For 6 crystals with the cubic perovskite structure that contain hydrogen we calculated the density and lattice parameter a with PBE, running VASP, and the results are summarised below. Unlike the other columns, the mean atomic mass comes straight from the formula rather than from the calculations.

| crystal | density (g/cm³) | a (Å) | mean atomic mass (u) |
|---|---|---|---|
| MgTlH3 | 5.840 | 4.04 | 46.3 |
| ZnCuH3 | 5.002 | 3.53 | 26.4 |
| CaNiH3 | 3.860 | 3.52 | 20.4 |
| MgInH3 | 3.733 | 3.98 | 28.4 |
| KNbH3 | 3.546 | 3.98 | 27.0 |
| CsCaH3 | 2.958 | 4.62 | 35.2 |

In most cases a crystal with a larger lattice parameter a also has a higher mean atomic mass. Compare CsCaH3 and MgTlH3: 4.62 Å against 4.04 Å for the lattice parameter a, but 35.2 u against 46.3 u for the mean atomic mass, so the mean atomic mass of CsCaH3 is lower despite its larger lattice parameter a. At the top end, CsCaH3 reaches a lattice parameter a of 4.62 Å, and at the bottom end CaNiH3 has 3.52 Å.

PBE typically overestimates volumes slightly, and the densities are correspondingly a little too low.